### Calculated mean nearest-neighbour distance, density and formation energy of crystals of space group P4/nmm

The table below covers 9 crystals of space group P4/nmm. For each one it gives the mean nearest-neighbour distance, density and formation energy as I computed them with r2SCAN in VASP 6.6.1.

| crystal | mean nearest-neighbour distance (Å) | density (g/cm³) | formation energy (eV/atom) |
|---|---|---|---|
| LaAgSb2 | 3.0391 | 7.587 | -0.859 |
| ZrMoN2 | 2.1973 | 8.072 | -1.091 |
| Na2InH4O4F | 1.3567 | 2.790 | -1.573 |
| BaCuTe2 | 2.8372 | 6.090 | -1.084 |
| SrAgHS | 2.5824 | 5.096 | -0.936 |
| ThCu2Ge2 | 2.5768 | 9.535 | -0.522 |
| BaMgAsF | 2.6637 | 4.584 | -2.337 |
| ZrTiAl6 | 2.7773 | 3.815 | -0.484 |
| ZrWN | 2.2167 | 11.059 | -0.235 |

The mean nearest-neighbour distance ranges from 1.3567 Å for Na2InH4O4F up to 3.0391 Å for LaAgSb2. In this set, the mean nearest-neighbour distance and the formation energy don't seem to be connected in any obvious way.

Calculations of this kind don't tell you whether all of these crystals can actually be made, and some of them exist only on paper.